Crystals that contain hafnium: densities

SevenNet calculations at the SevenNet-l3i5+D3(BJ) level provide the densities listed here for 7 crystals that contain hafnium. No calculation is involved in the mean atomic mass, which is taken from the formula.

```
crystal	structure	mean atomic mass (u)	density (g/cm³)
RbHf2AlS5O	Amm2	64.6	4.7
HfS2	Pa-3	80.9	6.7
HfGe3O8	C2/m	43.7	7.0
Hf2SiSnO8	I-4m2	52.6	7.3
HfSnO4	P-4m2	60.2	8.7
HfTiPb2O6	Pmm2	73.7	9.0
Hf2N2O	P2	80.2	10.7
```

The highest density in the table belongs to Hf2N2O (10.7 g/cm³), the lowest to RbHf2AlS5O (4.7 g/cm³). There is no clear link between mean atomic mass and density among these crystals. For HfS2, mean atomic mass is 80.9 u and density is 6.7 g/cm³. For Hf2N2O, mean atomic mass is nearly the same at 80.2 u, while density is clearly different at 10.7 g/cm³.